## Crystals that contain bismuth: mean nearest-neighbour distance and bulk modulus

Values of mean nearest-neighbour distance and bulk modulus for 13 crystals that contain bismuth. They were calculated in VASP with PBE.

| crystal | structure | mean nearest-neighbour distance (Å) | bulk modulus (GPa) |
|---|---|---|---|
| La4Bi3Sb | Pm-3m | 3.31 | 46 |
| PbBi | rock salt | 3.27 | 39 |
| Na3Bi | P6_3/mmc | 3.20 | 18 |
| BiSb | R3m | 3.03 | 32 |
| AlInBi2 | P-4m2 | 2.84 | 34 |
| LiMgBi | half-Heusler | 2.84 | 34 |
| GaBi | zinc blende | 2.79 | 36 |
| AlInBiAs | Pmm2 | 2.65 | 43 |
| AlInBiAs | R3m | 2.61 | 43 |
| Ba2ScBiO6 | P4/mmm | 2.27 | 114 |
| SnPbBi2O6 | R-3 | 2.20 | 61 |
| Sc2AlBiO6 | R3 | 2.02 | 158 |
| NbBiO4 | P2/c | 2.01 | 106 |

The bulk modulus of Sc2AlBiO6 is 158 GPa, the highest here. The bulk modulus of Na3Bi is 18 GPa, the lowest here. There is a tendency here. Crystals with a higher bulk modulus usually have a smaller mean nearest-neighbour distance. An example that breaks the trend is La4Bi3Sb, whose bulk modulus of 46 GPa is higher than the 34 GPa of AlInBi2, but whose mean nearest-neighbour distance of 3.31 Å is larger than the 2.84 Å of AlInBi2. Crystals that contain oxygen number 4. On average their bulk modulus is 110 GPa. For the remaining crystals it is 36 GPa.